Below are 7 crystals of space group R-3m that contain molybdenum. Their lattice parameter c and density of states near the Fermi level come from calculations with PW91 in VASP.

<table>
<tr><th>crystal</th><th>c (Å)</th><th>DOS within 0.2 eV of the Fermi level (states/eV per atom)</th></tr>
<tr><td>AlMo</td><td>13.51</td><td>0.666</td></tr>
<tr><td>IrMo</td><td>13.73</td><td>0.836</td></tr>
<tr><td>AgMo</td><td>14.94</td><td>0.783</td></tr>
<tr><td>ZrMoN2</td><td>15.05</td><td>0.547</td></tr>
<tr><td>CuMo</td><td>13.78</td><td>0.749</td></tr>
<tr><td>NiMo</td><td>13.14</td><td>1.278</td></tr>
<tr><td>NbMo</td><td>12.46</td><td>0.931</td></tr>
</table>

The density of states near the Fermi level is highest for NiMo, at 1.278 states/eV per atom. It is lowest for ZrMoN2, at 0.547 states/eV per atom. In most cases, a larger lattice parameter c goes with a lower density of states near the Fermi level. There may be exceptions. Compare AgMo with AlMo. The lattice parameter c is larger for AgMo (14.94 Å) than for AlMo (13.51 Å). But the density of states near the Fermi level of AgMo (0.783 states/eV per atom) is higher than that of AlMo (0.666 states/eV per atom).